**Crystals that contain bismuth and their band gaps**

The table lists the band gaps of 11 crystals that contain bismuth, as calculated with B3LYP in VASP. Prior to these calculations, the structures were relaxed with PBE. Unlike the other columns, the mean atomic mass is derived directly from the formula rather than calculated.

```
crystal,mean atomic mass (u),band gap (eV)
Mg6BiSbAs2 (Fmm2),62.6,1.1
CuBiSeO (P4/nmm),91.9,1.5
ScBiSeO2 (Cmcm),73.0,2.1
ScBiO3 (P3m1),60.4,2.7
Li2BiAsO6 (R3),39.4,3.2
ScBiO3 (P6_3/mmc),60.4,3.3
La2AlBiO6 (R-3),61.0,3.5
LaScAlBiO6 (R3),51.6,4.0
BiVO4 (I4_1/amd),54.0,4.1
Sc2AlBiO6 (R-3),42.2,4.4
KZr2BiO6 (Amm2),52.7,5.2
```

In most cases, the band gap is smaller where the mean atomic mass is higher. The tendency is not followed by BiVO4 and Li2BiAsO6. Although the mean atomic mass of BiVO4 is higher (54.0 u against 39.4 u), its band gap is larger than that of Li2BiAsO6 (4.1 eV against 3.2 eV).